**Calculated birefringence, effective hole mass and minimum optical phonon frequency for crystals of space group R-3**

The table lists 12 crystals of space group R-3 with their birefringence, effective hole mass and minimum optical phonon frequency. Every value comes from my r2SCAN calculations in the unnamed code.

```
crystal	birefringence, extraordinary less ordinary index	hole mass (mₑ)	min. optical phonon at Γ (cm⁻¹)
LiNbO3	-0.3878	1.770	174
LiTaO3	-0.3238	1.705	120
TiZnO3	-0.2262	1.454	138
MgHfSe3	-0.1341	0.421	63
Al3InO6	-0.0977	1.960	132
La2MgHfO6	-0.0950	1.101	-43
MgSnO3	-0.0889	1.849	160
CaLa2SiO6	-0.0547	1.512	85
TaNbH2O6	-0.0241	0.772	-1530
Ca2ScBiO6	0.0120	1.393	73
Li2TaNbO6	0.0922	1.723	-115
TeSO6	0.1948	2.334	256
```

There is a loose tendency for crystals with a higher minimum optical phonon frequency to have a larger effective hole mass too. One case that goes against this is TiZnO3 and Li2TaNbO6: TiZnO3 has the higher minimum optical phonon frequency of the two (138 cm⁻¹ against −115 cm⁻¹), yet its effective hole mass of 1.454 mₑ is smaller than the 1.723 mₑ of Li2TaNbO6. A further case is LiNbO3 compared with Al3InO6. With 174 cm⁻¹ against 132 cm⁻¹, LiNbO3 has a higher minimum optical phonon frequency, though its effective hole mass is smaller, at 1.770 mₑ for LiNbO3 and 1.960 mₑ for Al3InO6. Split by whether they contain magnesium, the crystals give mean effective hole masses of 1.124 mₑ (those 3) and 1.625 mₑ (the rest). The effective hole mass ranges from 0.421 mₑ for MgHfSe3 up to 2.334 mₑ for TeSO6.

I should explain the minus signs in the phonon table. Each one marks an imaginary frequency, which means the structure would not stay in this form.